The volume per atom, density and minimum direct gap of crystals that contain silicon

Using VASP 6.6.1 and r2SCAN+rVV10, I worked out the volume per atom, density and minimum direct gap of 11 crystals that contain silicon. The results are gathered in the table.

```json
[
  {"crystal": "WSi2", "structure": "P6_222", "volume per atom (Å³)": 13.27, "density (g/cm³)": 10.01, "minimum direct gap (eV)": 0.8},
  {"crystal": "SiSe2", "structure": "Ibam", "volume per atom (Å³)": 27.92, "density (g/cm³)": 3.69, "minimum direct gap (eV)": 2.2},
  {"crystal": "Si3Ge4Sn", "structure": "P-43m", "volume per atom (Å³)": 22.92, "density (g/cm³)": 4.47, "minimum direct gap (eV)": 0.5},
  {"crystal": "HfSiO4", "structure": "P-6m2", "volume per atom (Å³)": 22.75, "density (g/cm³)": 3.29, "minimum direct gap (eV)": 5.2},
  {"crystal": "SiC2N4", "structure": "Pn-3m", "volume per atom (Å³)": 20.90, "density (g/cm³)": 1.23, "minimum direct gap (eV)": 4.8},
  {"crystal": "FeSi", "structure": "P2_13", "volume per atom (Å³)": 10.64, "density (g/cm³)": 6.55, "minimum direct gap (eV)": 0.3},
  {"crystal": "SiSeS", "structure": "P3m1", "volume per atom (Å³)": 19.95, "density (g/cm³)": 3.86, "minimum direct gap (eV)": 1.8},
  {"crystal": "Mg2Si", "structure": "antifluorite", "volume per atom (Å³)": 21.02, "density (g/cm³)": 2.02, "minimum direct gap (eV)": 2.5},
  {"crystal": "SiGe", "structure": "P3m1", "volume per atom (Å³)": 21.31, "density (g/cm³)": 3.92, "minimum direct gap (eV)": 1.2},
  {"crystal": "SiC7", "structure": "P-43m", "volume per atom (Å³)": 6.84, "density (g/cm³)": 3.40, "minimum direct gap (eV)": 3.2},
  {"crystal": "Si3Sn", "structure": "P-4m2", "volume per atom (Å³)": 23.32, "density (g/cm³)": 3.61, "minimum direct gap (eV)": 0.6}
]
```

There is no obvious pattern connecting the volume per atom with the density in this set. A crystal's density is its mean atomic mass over its volume per atom. If the mass is given in u and the volume in Å³, a factor of 1.6605 converts the result to g/cm³. The largest volume per atom in the table belongs to SiSe2, at 27.92 Å³, and the smallest to SiC7, at 6.84 Å³.